Calculated band gaps of crystals that contain oxygen

We calculated the band gaps of 7 crystals that contain oxygen with HSEsol in VASP. The results are collected in the table below. The structures used here are not relaxed with the same method. They were relaxed earlier with PBE. The mean atomic mass follows from the chemical formula alone, so it is not a calculated result.

```
crystal   structure  mean atomic mass (u)  band gap (eV)
RuBiO3          R3c                  71.6            0.0
BiFeO3          R3c                  62.6            3.3
SnO2            I-4                  50.2            3.8
Sr2CaO3       P-3m1                  43.9            4.8
HfO2       P4_2/nmc                  70.2            6.2
HfSiO4           P2                  45.1            6.4
LaScB2O6        R-3                  30.1            6.7
```

The largest band gap in the table belongs to LaScB2O6 (6.7 eV), and the smallest to RuBiO3 (0.0 eV). In general, the band gap is smaller where the mean atomic mass is higher, although there are exceptions.

HfO2 and SnO2 do not follow this tendency. HfO2 has the higher mean atomic mass (70.2 u against 50.2 u), but its band gap is larger (6.2 eV against 3.8 eV). The mean atomic mass of RuBiO3 is 71.6 u and that of HfO2 is 70.2 u, almost the same. Their band gaps, 0.0 eV and 6.2 eV, differ clearly.